**Crystals that contain nitrogen: maximum zone-centre phonon frequency without LO shift and minimum optical phonon frequency**

The following maximum zone-centre phonon frequency without LO shift and minimum optical phonon frequency values were obtained from UPET 0.3.1 calculations with PET-OMAD-S+D3(BJ). The set comprised 8 crystals that contain nitrogen.

```
crystal      structure  max. phonon at Γ, no LO shift (cm⁻¹)  min. optical phonon at Γ (cm⁻¹)
Ge3Sn3N8           P-6                                   839                           -132.3
Al2GaP2N          P3m1                                   687                             78.0
B4PN3             Imm2                                  1504                           -188.8
ScInN2            R-3m                                   591                            157.9
YSc2GaN4          Cmmm                                   645                             88.8
AlGa2As2N        I-4m2                                   465                             71.1
YAl2GaN4         P-42m                                   697                            143.5
AlGa3B4P4N4      P-6m2                                   979                             70.4
```

As a rule, where the maximum zone-centre phonon frequency without LO shift was higher, the minimum optical phonon frequency was lower. YAl2GaN4 and AlGa2As2N went against this trend. YAl2GaN4 had the higher maximum zone-centre phonon frequency without LO shift of the two (697 cm⁻¹ against 465 cm⁻¹), yet its minimum optical phonon frequency was higher: 143.5 cm⁻¹ against 71.1 cm⁻¹. The 3 crystals that contain phosphorus had a mean maximum zone-centre phonon frequency without LO shift of 1057 cm⁻¹, the others one of 647 cm⁻¹.

The phonon frequencies were tabulated with imaginary values listed as negative numbers. Where a negative frequency appeared, the structure was judged not to be stable in this form. The results said nothing about whether all of these crystals could be made. Several were purely hypothetical.